### On the volume per atom and density of crystals of space group P6_3/mmc that contain hydrogen

Calculations with PBE in VASP provide the volume per atom and density of 8 crystals of space group P6_3/mmc that contain hydrogen, which are set out in the table below. It should be kept in mind that the mean atomic mass is determined by the formula and is not an outcome of the calculations.

| crystal | volume per atom (Å³) | density (g/cm³) | mean atomic mass (u) |
|---|---|---|---|
| NaH3 | 9.3 | 1.17 | 7 |
| BeH | 6.2 | 1.35 | 5 |
| MgH | 12.6 | 1.66 | 13 |
| CaH | 17.7 | 1.93 | 21 |
| ScGeH | 14.5 | 4.54 | 40 |
| TlH | 21.3 | 8.00 | 103 |
| Bi3H | 26.5 | 9.84 | 157 |
| Hf2H | 16.4 | 12.09 | 119 |

Looking across the table, the mean atomic mass is mostly higher where the density is higher, even if this does not hold for every pair of crystals. The comparison between BeH and NaH3 does not fit this picture. The density of BeH is 1.35 g/cm³, higher than the 1.17 g/cm³ of NaH3, but the mean atomic mass of BeH is lower, at 5 u compared with 7 u. Since density is the mean atomic mass divided by the volume per atom, the larger room taken by each atom in NaH3, 9.3 Å³ against 6.2 Å³ for BeH, makes it the less dense of the two despite its heavier atoms.